The following table gives calculated maximum atomic spin moment and maximum shift of a host atom for 11 point defects in crystals that contain manganese. The calculations used PBEsol and were carried out in VASP 6.6.1.

```
crystal,crystal structure,defect,max. spin moment of an atom (μB),max. shift of a host atom (Å)
MnNi3F8,P2/m,"Mn-on-Ni antisite (site 1 of 2), cell of 24 atoms",4.43,0.084
Ti2MnSnO6,R3,"Mn-on-Sn antisite, cell of 40 atoms",4.41,0.294
MgMnO2,P2_1/m,"O interstitial, cell of 33 atoms",4.29,0.827
MnO,rock salt,"Mn vacancy, cell of 31 atoms",4.16,0.172
MnS,R-3m,"S interstitial, cell of 29 atoms",3.96,0.978
MnPd,CsCl type,"Mn vacancy, cell of 31 atoms",3.80,0.079
MnInO3,P6_3/mmc,"O vacancy (4-fold site), cell of 29 atoms",3.77,0.090
MnNi2Sb,Heusler,"Sb vacancy, cell of 31 atoms",3.67,0.205
Mn2Cu2SbAs,P4mm,"As-on-Sb antisite, cell of 24 atoms",3.35,0.144
MgMnO3,R-3,"Mn interstitial, cell of 41 atoms",2.94,0.190
MnS2,Pa-3,"Mn vacancy, cell of 23 atoms",1.44,0.085
```

Knowing the maximum shift of a host atom of a crystal in this set does not tell you much about its maximum atomic spin moment. Of the crystals listed, the Mn-on-Ni antisite in MnNi3F8 has the largest maximum atomic spin moment (4.43 μB) and the Mn vacancy in MnS2 has the smallest maximum atomic spin moment (1.44 μB). The Mn-on-Ni antisite in MnNi3F8 and the Mn vacancy in MnS2 are close in maximum shift of a host atom, at 0.084 Å and 0.085 Å, while their maximum atomic spin moment differs noticeably: 4.43 μB for the Mn-on-Ni antisite in MnNi3F8, 1.44 μB for the Mn vacancy in MnS2.